Crystals of space group Pmm2 that contain selenium: maximum zone-centre phonon frequency without LO shift, minimum optical phonon frequency and band gap

Listed are 6 crystals of space group Pmm2 that contain selenium with their maximum zone-centre phonon frequency without LO shift, minimum optical phonon frequency and band gap, as calculated with r2SCAN in VASP.

```
crystal   max. phonon at Γ, no LO shift (cm⁻¹)  min. optical phonon at Γ (cm⁻¹)  band gap (eV)
SnPbSe2                                  104.2                              -62           0.00
Hg4TeSe3                                 165.6                               14           0.00
GeSnTeSe                                 179.3                               22           0.00
CdPbTeSe                                 157.2                               25           0.74
MgHgTeSe                                 272.9                               27           0.81
ScCuSeO                                  437.0                               69           0.33
```

Crystals with a larger band gap generally have a higher minimum optical phonon frequency. The tendency does not hold for CdPbTeSe and ScCuSeO: the band gap of CdPbTeSe is larger (0.74 eV against 0.33 eV), while its minimum optical phonon frequency is lower (25 cm⁻¹ against 69 cm⁻¹).

By convention, the table gives imaginary phonon frequencies as negative numbers, and a structure showing one is unstable in this form. Whether each of these crystals can be made is not shown by such calculations. Some of them exist only on paper.